For 6 crystals of space group I4/mmm that contain platinum we calculated the maximum atomic spin moment, formation energy and density of states near the Fermi level with PBEsol in SIESTA, and the results are in the table below. The mean atomic mass column is taken from the formula rather than from the calculations.

| crystal | max. spin moment of an atom (μB) | mean atomic mass (u) | formation energy (eV/atom) | DOS within 0.2 eV of the Fermi level (states/eV per atom) |
|---|---|---|---|---|
| Fe2NiPt | 2.71 | 91 | -0.15 | 0.599 |
| Fe2CoPt | 2.66 | 91 | -0.08 | 0.968 |
| Co2NiPt | 1.74 | 93 | -0.04 | 1.114 |
| Fe2PdPt | 2.90 | 103 | -0.14 | 0.634 |
| Ni2Pt | 0.69 | 104 | -0.03 | 1.588 |
| Fe3Pt2 | 2.76 | 112 | -0.09 | 0.851 |

Fe2PdPt comes out with the largest maximum atomic spin moment, at 2.90 μB, while Ni2Pt has the smallest maximum atomic spin moment, at 0.69 μB. On the whole, the density of states near the Fermi level and the maximum atomic spin moment move in opposite directions: a higher density of states near the Fermi level tends to come with a smaller maximum atomic spin moment. The trend breaks for Fe2PdPt and Fe2NiPt. Fe2PdPt has a density of states near the Fermi level of 0.634 states/eV per atom and Fe2NiPt one of 0.599 states/eV per atom, yet the maximum atomic spin moment is 2.90 μB for Fe2PdPt and 2.71 μB for Fe2NiPt, so larger for Fe2PdPt.